# Maximum gap near the Fermi level and maximum atomic spin moment of point defects in crystals that contain hafnium

For 11 point defects in crystals that contain hafnium, the maximum gap near the Fermi level and maximum atomic spin moment were calculated with PBEsol, using SIESTA. The values are given in the table below. Prior to these calculations, all structures were relaxed with PBE.

| crystal | crystal structure | defect | max. gap near the Fermi level (eV) | max. spin moment of an atom (μB) |
|---|---|---|---|---|
| HfWO5 | Pmma | W vacancy, cell of 27 atoms | 1.0 | 1.095 |
| ZrHf2MoO8 | Amm2 | O vacancy (site 4 of 6), cell of 23 atoms | 1.4 | 2.494 |
| ZrHfTi2O8 | I-4 | Ti vacancy (site 2 of 2), cell of 23 atoms | 2.5 | 0.659 |
| La2HfWO8 | Pc | La vacancy (site 2 of 2), cell of 23 atoms | 2.8 | 0.598 |
| Zr2HfTiO8 | I-4 | Zr vacancy (4-fold site), cell of 23 atoms | 2.8 | 0.531 |
| ZrHf3O8 | Pmm2 | N-doped, cell of 24 atoms | 2.9 | 0.529 |
| ZrHfO4 | P-4m2 | Zr vacancy, cell of 23 atoms | 3.2 | 0.692 |
| Sr2Hf7O16 | R-3 | Nb-doped, cell of 25 atoms | 3.6 | 0.642 |
| ZrHfGe2O8 | I-4 | Al-doped, cell of 24 atoms | 3.7 | 0.125 |
| HfO2 | I4_1/amd | Hf vacancy, cell of 29 atoms | 3.9 | 0.604 |
| ZrHfSi2O8 | I-4 | In-doped, cell of 24 atoms | 4.0 | 0.102 |

In this set, the maximum gap near the Fermi level is largest for In-doped ZrHfSi2O8 and smallest for the W vacancy in HfWO5, with values of 4.0 eV and 1.0 eV. As a rule, the crystals with the larger maximum atomic spin moment are those with the smaller maximum gap near the Fermi level. An exception is found in Nb-doped Sr2Hf7O16 and the Zr vacancy in Zr2HfTiO8: Nb-doped Sr2Hf7O16 has the larger maximum atomic spin moment of the two (0.642 μB against 0.531 μB), yet its maximum gap near the Fermi level is larger than that of the Zr vacancy in Zr2HfTiO8 (3.6 eV against 2.8 eV). Similarly, the tendency is not reproduced in the comparison of the Hf vacancy in HfO2 with N-doped ZrHf3O8. Of the two, the Hf vacancy in HfO2 has the larger maximum atomic spin moment (0.604 μB, compared with 0.529 μB for N-doped ZrHf3O8), while its maximum gap near the Fermi level (3.9 eV) is larger than that of N-doped ZrHf3O8 (2.9 eV).